# Minimum direct gap and volume per atom of crystals of four elements

For 15 crystals of four elements, the minimum direct gap and volume per atom were calculated with LDA in SIESTA. The results are listed in the table below. The mean atomic mass is not a calculated result. It follows directly from the chemical formula.

| crystal | structure | minimum direct gap (eV) | volume per atom (Å³) | mean atomic mass (u) |
|---|---|---|---|---|
| Sr2ZrSnO6 | P4/mmm | 2.9 | 13.50 | 48.1 |
| CaMoPb2O6 | Fm-3m | 1.7 | 13.68 | 64.6 |
| PbBiClO2 | Cmcm | 1.8 | 18.83 | 96.7 |
| Mg2Al2Te2S3 | P-3m1 | 2.7 | 23.30 | 50.4 |
| AuW2SbO8 | P2 | 1.3 | 12.66 | 67.9 |
| YSc2InN4 | P1 | 0.6 | 12.11 | 43.7 |
| LiCdPS4 | I-4 | 2.8 | 21.65 | 39.8 |
| Zn2Ga3InO8 | R-3m | 2.2 | 10.71 | 41.6 |
| Na2TaNbO6 | P4/mmm | 1.9 | 12.02 | 41.6 |
| Cd5Hg3SeS7 | P3m1 | 0.2 | 24.77 | 91.7 |
| ScGe2SbS5 | P3m1 | 0.7 | 20.36 | 52.5 |
| ScAlIn2O6 | R3 | 3.0 | 11.08 | 39.8 |
| CaTaNO2 | P4mm | 1.2 | 12.62 | 53.4 |
| AlGa6SbAs6 | Cm | 0.3 | 23.29 | 72.6 |
| Mg2SiGeN4 | Pc | 3.8 | 11.08 | 25.7 |

As a rule, a higher mean atomic mass goes with a smaller minimum direct gap, though not in every case. The tendency does not hold for PbBiClO2 and YSc2InN4. The mean atomic mass of PbBiClO2, 96.7 u, is higher than that of YSc2InN4, 43.7 u, but its minimum direct gap, 1.8 eV, is larger than the 0.6 eV of YSc2InN4. Likewise, Sr2ZrSnO6 has a higher mean atomic mass than Zn2Ga3InO8 (48.1 u versus 41.6 u), while the minimum direct gap of Sr2ZrSnO6 is larger (2.9 eV versus 2.2 eV).